Below, the lattice parameter a and density are listed for 8 crystals with the fcc structure. These values were obtained from calculations with B3LYP in VASP.

<table>
<tr><th>crystal</th><th>a (Å)</th><th>density (g/cm³)</th></tr>
<tr><td>Hf</td><td>4.4984</td><td>13.02</td></tr>
<tr><td>Pb</td><td>5.0827</td><td>10.48</td></tr>
<tr><td>Cu</td><td>3.6925</td><td>8.38</td></tr>
<tr><td>Ag</td><td>4.2568</td><td>9.29</td></tr>
<tr><td>Au</td><td>4.2573</td><td>16.96</td></tr>
<tr><td>Pt</td><td>3.9994</td><td>20.26</td></tr>
<tr><td>Pd</td><td>3.9786</td><td>11.23</td></tr>
<tr><td>Sb</td><td>4.8664</td><td>7.02</td></tr>
</table>

The lattice parameter a is largest for Pb (5.0827 Å) and smallest for Cu (3.6925 Å). No clear relation between the density and the lattice parameter a can be seen in this table.